Using UPET with PET-OMat-S, we calculated the density, minimum optical phonon frequency, elastic constant C11 and elastic constant C12 of 16 crystals that contain rhenium. The table summarises these values.

| crystal | density (g/cm³) | min. optical phonon at Γ (cm⁻¹) | C11 (GPa) | C12 (GPa) |
|---|---|---|---|---|
| Zn2Re2O7 (Fd-3m) | 7.8 | −224.3 | 245.14 | 103.3 |
| Re3SnC (Pm-3m) | 15.9 | −114.2 | 472.95 | 177.2 |
| Re2MoO9 (P4/mmm) | 6.2 | −61.2 | 577.56 | 44.8 |
| ReW2O9 (P4/mmm) | 6.8 | 49.2 | 601.01 | 27.6 |
| Hg2Re2O7 (Fd-3m) | 10.2 | 54.5 | 261.92 | 128.4 |
| ReWO6 (P4/mmm) | 6.9 | 56.5 | 601.19 | 41.6 |
| ReW3 (P4/mmm) | 19.3 | 59.3 | 489.11 | 195.1 |
| ZrHfTi2Re8 (P3m1) | 15.2 | 66.2 | 349.39 | 223.1 |
| V3Pt2Re3 (P-6m2) | 15.7 | 77.3 | 305.41 | 207.1 |
| GaCuRe2 (P4/mmm) | 15.1 | 93.4 | 243.40 | 222.5 |
| NiReP (P-62m) | 12.7 | 96.4 | 428.18 | 207.0 |
| Mg2ReB6 (P6/mmm) | 6.0 | 97.8 | 497.94 | 103.5 |
| TiTaRe2 (P4mm) | 15.7 | 115.2 | 386.85 | 175.8 |
| MnAl2ReSi2 (P-4m2) | 6.4 | 129.8 | 223.01 | 83.5 |
| TaReW2 (F-43m) | 18.7 | 155.4 | 483.81 | 183.3 |
| ReO3 (ReO3 type) | 7.1 | 349.9 | 591.01 | 55.0 |

Among these crystals, ZrHfTi2Re8 has the highest elastic constant C12, at 223.1 GPa, and ReW2O9 the lowest elastic constant C12, at 27.6 GPa. Crystals with a higher elastic constant C12 mostly have a higher density as well, although this is a tendency rather than a strict rule. An exception appears with ZrHfTi2Re8 and ReW3. The density of ZrHfTi2Re8 is lower (15.2 g/cm³, against 19.3 g/cm³ for ReW3), even though ZrHfTi2Re8 has the higher elastic constant C12 (223.1 GPa, against 195.1 GPa). Likewise, GaCuRe2 and Re3SnC do not follow the tendency. With 222.5 GPa, the elastic constant C12 of GaCuRe2 is higher than the 177.2 GPa of Re3SnC, but its density of 15.1 g/cm³ is lower than the 15.9 g/cm³ found for Re3SnC. Some of the phonon frequencies in the table are listed as negative numbers. By convention, these are imaginary frequencies, and their presence means the structure is not stable as it stands.